### Defect formation energy, maximum shift of a host atom and outward shift of the neighbours for a set of point defects in crystals that contain lithium

The defect formation energy, maximum shift of a host atom and outward shift of the neighbours given here for 15 point defects in crystals that contain lithium were calculated, with PET-OMat-S as the method and UPET 0.3.1 as the code.

| crystal | crystal structure | defect | defect formation energy (eV) | max. shift of a host atom (Å) | mean outward shift of neighbours (Å) |
|---|---|---|---|---|---|
| LiAg | P3m1 | Li vacancy (site 1 of 2), cell of 35 atoms | 0.5 | 0.1 | −0.030 |
| Li2CdAu | Heusler | Cd-on-Au antisite, cell of 32 atoms | 0.8 | 0.1 | 0.070 |
| Li4Ga2PdPt | R3m | Ga-on-Pt antisite, cell of 32 atoms | 1.3 | 0.1 | 0.035 |
| Na3LiI4 | P-43m | Li vacancy, cell of 31 atoms | 3.0 | 0.1 | 0.061 |
| LiSb | P4/mmm | Sb-on-Li antisite, cell of 32 atoms | 2.7 | 0.1 | 0.069 |
| LiFeP | P4/nmm | Fe vacancy, cell of 23 atoms | 1.6 | 0.1 | −0.082 |
| NaLiTa2O4 | P-3m1 | Na-on-Ta antisite, −0.8% biaxial strain in the (0001) plane, cell of 32 atoms | 1.7 | 0.1 | 0.057 |
| NaLiNb2O6 | R3 | Na-on-Li antisite, cell of 40 atoms | 0.4 | 0.1 | 0.079 |
| Li2AgSn | Heusler | Sn vacancy, cell of 31 atoms | 0.9 | 0.1 | −0.094 |
| Li4RhH4 | I4/m | H vacancy, cell of 35 atoms | 0.8 | 0.1 | 0.075 |
| LiTiO2 | I4_1/amd | Li-on-Ti antisite, cell of 32 atoms | 0.2 | 0.2 | 0.054 |
| LiGaPd2 | Heusler | Pd vacancy, cell of 31 atoms | 1.4 | 0.2 | −0.103 |
| LiAg3O2 | Ibam | Li vacancy, cell of 23 atoms | 3.2 | 0.3 | 0.227 |
| Li2AuP | P6_3/mmc | Au vacancy, +1.2% biaxial strain in the (0001) plane, cell of 71 atoms | 0.7 | 0.6 | −0.069 |
| LiAuS | Fddd | S-on-Au antisite, cell of 24 atoms | 1.2 | 1.2 | 0.269 |

The outward shift of the neighbours does not follow the maximum shift of a host atom in any clear way in this set. At the top of the range in outward shift of the neighbours sits the S-on-Au antisite in LiAuS with 0.269 Å, and at the bottom the Pd vacancy in LiGaPd2 with −0.103 Å. The defects are neutral, and their energies are for atoms exchanged with the pure elements.